## Calculated density and transverse speed of sound of crystals of four elements

This table holds calculated density and transverse speed of sound for 13 crystals of four elements. The method was PBE, run in the unnamed code.

\begin{tabular}{lrrr}
\hline
crystal & structure & density (g/cm³) & transverse speed of sound (km/s) \\
\hline
BaCa3Cl4F4 & I4mm & 3.4 & 2.1 \\
Li2MnCoP2 & P-4m2 & 3.9 & 3.6 \\
ZnAlGaSe4 & I-4 & 4.5 & 2.3 \\
ZnAlInSe4 & I-4 & 4.7 & 2.1 \\
Ga4SbAs2P & P-42m & 4.9 & 2.8 \\
Zn3Cd2Te3Se2 & R3m & 5.4 & 1.9 \\
ZnCd2HgSe4 & Cm & 5.9 & 1.7 \\
AlGaIn2O6 & R3 & 6.3 & 3.5 \\
AlGa3In4O12 & R3 & 6.6 & 3.3 \\
Sr2HfPbO6 & Fm-3m & 7.3 & 3.0 \\
LaHf2CuO6 & P4/mmm & 7.9 & 2.6 \\
HfTiSiGe & Pmma & 8.0 & 2.1 \\
TaAlPb2O6 & Fm-3m & 9.6 & 3.0 \\
\hline
\end{tabular}

For Li2MnCoP2, the transverse speed of sound is 3.6 km/s. No other crystal here reaches that. At the other end stands ZnCd2HgSe4, with 1.7 km/s. The density and the transverse speed of sound are not clearly related here.

Calculations of this kind do not show whether all these crystals can be made. Some exist only on paper.